# Band gaps of crystals that contain chlorine: Calculated Values

For 10 crystals that contain chlorine, the band gaps were calculated with SCAN using GPAW, and the table gives the results. Structures come from a prior relaxation with PBEsol. Of the quantities shown, the mean atomic mass is the one set by the formula alone.

```
crystal,band gap (eV),mean atomic mass (u)
CsPbIBrCl (Pmmm),1.515,116.5
CsCl (rock salt),5.499,84.2
Cu4I3Cl (P-43m),1.314,83.8
Au2ClO3 (R-3m),0.000,79.6
Cs6ZnCoCl10 (I-42m),2.509,70.9
Cs2AgSbCl6 (Fm-3m),1.437,70.8
Rb2PtCl6 (Fm-3m),2.300,64.3
Cu4ICl3 (P-43m),1.025,60.9
CsMgCl3 (R-3m),5.966,52.7
Li2ZnCl4 (spinel),4.977,31.6
```

The mean atomic mass does not follow the band gap in any clear way here. For the rest of the table the mean band gap is 3.241 eV, compared with 1.285 eV for the 3 crystals that contain iodine.